# Computed densities of states near the Fermi level for crystals of two elements

The densities of states near the Fermi level reported here for 8 crystals of two elements are calculated values. They were obtained with PySCF 2.15.1, using RPBE. Prior to these calculations, all structures had been relaxed with PBEsol. Mean atomic masses were obtained from the chemical formulas rather than from the calculations.

```
crystal,DOS within 0.2 eV of the Fermi level (states/eV per atom),mean atomic mass (u)
DyAl2 (cubic Laves),2.1,72.2
AgRu (WC type),1.4,104.5
TiNi (CsCl type),1.4,53.3
ReW3 (P4_2/mmc),0.7,184.4
MoSb (NiAs type),0.6,108.9
MnSb (NiAs type),0.5,88.3
TaC (zinc blende),0.3,96.5
Ge5C3 (Pm),0.1,49.9
```

Of the crystals listed, DyAl2 has the highest density of states near the Fermi level (2.1 states/eV per atom) and Ge5C3 the lowest density of states near the Fermi level (0.1 states/eV per atom). Within this set, the mean atomic masses and densities of states near the Fermi level show no evident correlation.